## Computed maximum zone-centre phonon frequency without LO shift, formation energy, minimum direct gap and Debye temperature for a set of crystals of space group Pmmm

The maximum zone-centre phonon frequency without LO shift, formation energy, minimum direct gap and Debye temperature given below for 10 crystals of space group Pmmm were obtained from PBE calculations performed with VASP 6.6.1.

```
crystal	max. phonon at Γ, no LO shift (cm⁻¹)	formation energy (eV/atom)	minimum direct gap (eV)	elastic Debye temperature (K)
Y2ScInN4	573	-1.214	0.65	593
ZrGeO4	833	-2.402	0.84	607
HfGeO4	856	-2.487	1.00	538
Zr3GeO8	800	-2.894	1.27	596
CsCdI2Cl	201	-1.176	1.74	134
CsSnI2Cl	111	-1.167	1.81	111
CsGeI2Cl	137	-1.036	2.01	144
BaSrTiSnO6	728	-2.660	2.83	544
K3NaH4	801	-0.167	2.96	333
NaLi3H4	1129	-0.318	3.49	848
```

On the whole, the Debye temperature tends to be higher where the maximum zone-centre phonon frequency without LO shift is higher. HfGeO4 and Zr3GeO8 depart from this trend: HfGeO4 has the higher maximum zone-centre phonon frequency without LO shift (856 cm⁻¹ against 800 cm⁻¹), yet its Debye temperature is lower (538 K against 596 K). The same departure from the trend is seen for K3NaH4 and Y2ScInN4: the maximum zone-centre phonon frequency without LO shift is higher for K3NaH4 (801 cm⁻¹) than for Y2ScInN4 (573 cm⁻¹), but the Debye temperature of K3NaH4 (333 K) is lower than that of Y2ScInN4 (593 K).